**Calculated ionisation energy and minimum direct gap of films with (11-20) faces**

The table lists the ionisation energy and minimum direct gap of 12 films with (11-20) faces. All values were calculated with PBE in GPAW.

```
crystal           crystal structure                     film  ionisation energy (eV)  minimum direct gap (eV)
SrPbCl4(11-20)                 R-3m                    5.0 Å                     7.0                    4.138
Y2Al2SeO5(11-20)                  –  11 Å, Se at the surface                     7.0                    2.746
K2NaCl3(11-20)                P-3m1                    4.3 Å                     6.1                    4.530
CaHCl(11-20)               P6_3/mmc                    3.8 Å                     5.6                    3.093
Tl3ICl2(11-20)                P-6m2                    9.2 Å                     5.3                    2.562
Al2CO(11-20)                  P-6m2                    8.7 Å                     5.1                    2.435
SiSn(11-20)                    P3m1          4.3 Å, H-capped                     5.0                    1.881
Ga2InAs3(11-20)                P3m1                    6.3 Å                     5.0                    0.782
NaBiTeSe(11-20)                 R3m                    4.4 Å                     4.8                    1.942
SnGeSiC(11-20)                 P3m1                    7.5 Å                     4.5                    0.155
SnPbSeS(11-20)                  R3m                    8.5 Å                     4.5                    1.178
YScInN3(11-20)                 P3m1                    6.7 Å                     3.8                    0.885
```

Averaged over the 4 crystals that contain chlorine, the ionisation energy is 6.0 eV. Averaged over all others, it is 5.0 eV. A larger minimum direct gap usually goes with a higher ionisation energy here. This is a tendency, not a strict rule. Compare SnPbSeS(11-20) with Ga2InAs3(11-20). The minimum direct gap of SnPbSeS(11-20) is larger, at 1.178 eV versus 0.782 eV. Its ionisation energy, at 4.5 eV versus 5.0 eV, is lower all the same.